The table below lists the shear modulus, longitudinal speed of sound and elastic constant C11 of 11 crystals of space group P3m1, as calculated with PET-OMAD-S in UPET.

| crystal | shear modulus (GPa) | longitudinal speed of sound (km/s) | C11 (GPa) |
|---|---|---|---|
| Mg2CdHgTe4 | 11.50 | 3.148 | 54.27 |
| HfTi2CN2 | 166.82 | 7.466 | 461.18 |
| HfTi2TaN4 | 145.70 | 6.598 | 486.16 |
| TaNb2MoC2 | 81.61 | 5.696 | 397.95 |
| CdHgS2 | 14.85 | 3.556 | 80.73 |
| ZnSiSb2 | 19.41 | 3.901 | 78.11 |
| BaGaSiH | 36.01 | 4.455 | 117.89 |
| ZrHf2C2N | 163.01 | 6.378 | 443.08 |
| Al2Ga3BN6 | 73.55 | 7.865 | 287.89 |
| Al5GaAs2N4 | 49.08 | 6.793 | 172.55 |
| ZnCd2TeSe2 | 16.88 | 3.578 | 78.06 |

A general tendency may be observed here: the higher the longitudinal speed of sound, the higher, as a rule, the shear modulus. The tendency does not hold in every case. Compare Al2Ga3BN6 and ZrHf2C2N: the former has the higher longitudinal speed of sound (7.865 km/s against 6.378 km/s), but its shear modulus is lower (73.55 GPa against 163.01 GPa). The highest longitudinal speed of sound in the table belongs to Al2Ga3BN6 (7.865 km/s), the lowest to Mg2CdHgTe4 (3.148 km/s). For the 5 crystals that contain nitrogen, the mean longitudinal speed of sound amounts to 7.020 km/s, compared with 4.056 km/s for the remainder of the table.